Computed values for crystals of space group Pc: transverse speed of sound and lattice parameter a

For 8 crystals of space group Pc I ran PBEsol calculations in the unnamed plane-wave code. The table shows the resulting transverse speed of sound and lattice parameter a. I didn't compute the mean atomic mass. It is simply worked out from the formula.

| crystal | transverse speed of sound (km/s) | mean atomic mass (u) | a (Å) |
|---|---|---|---|
| Ga2CuAgTe3Se | 1.844 | 97 | 7.3426 |
| PdPtI4 | 1.180 | 135 | 6.7697 |
| PdPtBr4 | 1.036 | 104 | 6.2306 |
| PdPtCl4 | 0.940 | 74 | 5.6927 |
| Y3InO6 | 3.284 | 48 | 5.6598 |
| Mg2GeSnN4 | 3.833 | 37 | 5.3319 |
| Mg2SiSnN4 | 4.236 | 31 | 5.2420 |
| Mg2SiGeN4 | 4.947 | 26 | 5.0852 |

The transverse speed of sound and the mean atomic mass run against each other fairly well: a higher transverse speed of sound mostly means a lower mean atomic mass, with some exceptions. I'd point to PdPtI4 and PdPtCl4 as one exception. The transverse speed of sound is 1.180 km/s for PdPtI4 and 0.940 km/s for PdPtCl4, while the mean atomic mass is 135 u for PdPtI4 and 74 u for PdPtCl4, so the mean atomic mass of PdPtI4 is higher despite its higher transverse speed of sound. Replacing one element by the next one down its group (PdPtCl4 0.940 km/s, PdPtBr4 1.036 km/s, PdPtI4 1.180 km/s) raises the transverse speed of sound every time.